### Calculated Debye temperature and Young's modulus for crystals that contain selenium

For 15 crystals that contain selenium, Debye temperature and Young's modulus were calculated with r2SCAN+rVV10 using the unnamed code. The results are given below.

| crystal | structure | elastic Debye temperature (K) | Young's modulus (GPa) |
|---|---|---|---|
| WPbSe4 | I4_1/a | 118 | 22 |
| InAgSe2 | I-42d | 163 | 34 |
| HgSe | zinc blende | 137 | 35 |
| Cd2TeSe | P3m1 | 163 | 37 |
| In2CuAgSe4 | I-4 | 195 | 47 |
| Zn3Hg3TeSe3S2 | P31m | 193 | 52 |
| NaAgSe | P4/nmm | 230 | 52 |
| ZnHgSeS | P3m1 | 201 | 53 |
| PbSeO3 | P2_1/m | 236 | 59 |
| InCuSe2 | I-42d | 230 | 61 |
| CdSn2Se2S | P3m1 | 233 | 66 |
| Pb3TeSeS | P3m1 | 205 | 75 |
| GaCuSe2 | P-4m2 | 283 | 83 |
| SrSeO3 | P2_1/m | 356 | 85 |
| CaPd5Se | P4/mmm | 279 | 113 |

The largest value of Debye temperature is found for SrSeO3, the smallest for WPbSe4. The two values are 356 K and 118 K. The data show a tendency for a higher Debye temperature to go with a higher Young's modulus. Compare PbSeO3 (Debye temperature 236 K, Young's modulus 59 GPa) with Pb3TeSeS (Debye temperature 205 K, Young's modulus 75 GPa). Here the crystal with the higher Debye temperature has the lower Young's modulus.